Computed values for crystals that contain arsenic: formation energy and mean nearest-neighbour distance

The table below gives the formation energy and mean nearest-neighbour distance of 10 crystals that contain arsenic, calculated with PBE in VASP 6.6.1.

```
crystal,formation energy (eV/atom),mean nearest-neighbour distance (Å)
In5Sb2As3 (Imm2),-0.181,2.71
Al6GaSbAs6 (Imm2),-0.405,2.50
Na2LiAsO4 (P-6m2),-1.279,1.97
GaIn4As2N3 (R3m),0.156,2.26
TaNbSbAs (Pc),-0.263,2.68
Y3Sb2As (Immm),-1.277,2.99
Al2In2As3P (P1),-0.361,2.49
Ba2ZnBiAs (Ima2),-0.844,2.97
AlGa2InSbAs3 (P3m1),-0.245,2.55
AlGaIn2As4 (P-42m),-0.309,2.54
```

Of the crystals listed, Y3Sb2As has the largest mean nearest-neighbour distance (2.99 Å) and Na2LiAsO4 the smallest mean nearest-neighbour distance (1.97 Å). In this table the mean nearest-neighbour distance and the formation energy show no clear relation. These results say nothing about whether each crystal can be synthesised, and some of the structures exist only in theory.